Calculated substitution energy, distance to the site's neighbours, change in volume per atom and density of states near the Fermi level of tungsten-doped crystals

For each of 14 tungsten-doped crystals, the workflow calculated the substitution energy, distance to the site's neighbours, change in volume per atom and density of states near the Fermi level with r2SCAN+SOC, using the unnamed code. The results are collected in the following table.

| crystal | crystal structure | defect | substitution energy (eV) | mean distance to neighbours (Å) | change in volume (%) | DOS within 0.4 eV of the Fermi level (states/eV per atom) |
|---|---|---|---|---|---|---|
| TaCo3 | Cu3Au type | W-doped, cell of 32 atoms | 0.8 | 2.515 | −0.45 | 0.78 |
| TaAl3 | I4/mmm | W-doped, cell of 36 atoms | 0.9 | 2.800 | −0.63 | 0.18 |
| Zr2NbC2N | P-3m1 | W-doped, cell of 24 atoms | 1.6 | 2.247 | −0.89 | 0.25 |
| VMoB4 | Pmmm | W-doped, cell of 24 atoms | 2.1 | 2.374 | 1.43 | 0.44 |
| HfB2 | P6/mmm | W-doped, cell of 24 atoms | 2.9 | 2.478 | −1.79 | 0.15 |
| Pd | fcc | W-doped, cell of 27 atoms | −1.3 | 2.715 | −0.05 | 1.35 |
| BaSi2 | CdI2 type | W-doped, cell of 27 atoms | 4.5 | 2.694 | −2.61 | 0.44 |
| TaN | WC type | W-doped, −2.4% biaxial strain in the (0001) plane, cell of 36 atoms | 1.9 | 2.181 | −0.17 | 0.07 |
| NbB2 | P6/mmm | W-doped, cell of 54 atoms | 2.1 | 2.432 | −0.34 | 0.34 |
| GaMo2C | P6_3/mmc | W-doped, cell of 32 atoms | 0.5 | 2.100 | 0.01 | 0.55 |
| VIr | P4/mmm | W-doped, cell of 32 atoms | 0.6 | 2.704 | 0.65 | 1.00 |
| AlRu | CsCl type | W-doped, cell of 32 atoms | 0.3 | 2.590 | 0.78 | 0.67 |
| VIr3 | Cu3Au type | W-doped, cell of 32 atoms | 0.8 | 2.711 | 0.64 | 0.62 |
| VB2 | P6/mmm | W-doped, cell of 24 atoms | 2.0 | 2.330 | 1.75 | 0.37 |

The highest substitution energy in this set belongs to W-doped BaSi2 (4.5 eV), and the lowest substitution energy belongs to W-doped Pd (−1.3 eV). As a broad tendency, the crystals with a higher density of states near the Fermi level are the ones with a lower substitution energy, though not in every case. A counterexample appears with W-doped BaSi2 and W-doped TaN: with 0.44 states/eV per atom against 0.07 states/eV per atom, W-doped BaSi2 has the higher density of states near the Fermi level, and still its substitution energy is higher, at 4.5 eV compared with 1.9 eV. All defects are treated as neutral, with energies given for atoms exchanged with the pure elements.